Crystals of space group Pm-3m: mean nearest-neighbour distance and density

For 9 crystals of space group Pm-3m, the mean nearest-neighbour distance and density were calculated with PET-OMAD-S. The calculations were done in UPET. The table shows the results. Unlike the other values, the mean atomic mass is not a result of the calculations. It is taken from the formula.

| crystal | mean atomic mass (u) | mean nearest-neighbour distance (Å) | density (g/cm³) |
|---|---|---|---|
| Na4H3Cl | 16 | 2.590 | 1.559 |
| K3AuO | 66 | 2.814 | 3.908 |
| Mg3SiTe | 46 | 2.709 | 3.032 |
| Rb4I3Cl | 95 | 3.575 | 3.442 |
| Lu4Se3S | 121 | 2.759 | 9.578 |
| In | 115 | 3.015 | 6.958 |
| Na3BrO | 33 | 2.465 | 2.900 |
| KNa3F4 | 23 | 2.440 | 2.629 |
| YB6 | 22 | 1.816 | 3.772 |

The mean atomic mass and the mean nearest-neighbour distance seem to rise together. There may be exceptions to this. Comparing Lu4Se3S and Rb4I3Cl shows an exception. The mean atomic mass is higher for Lu4Se3S (121 u) than for Rb4I3Cl (95 u). The mean nearest-neighbour distance, however, is smaller for Lu4Se3S (2.759 Å) than for Rb4I3Cl (3.575 Å).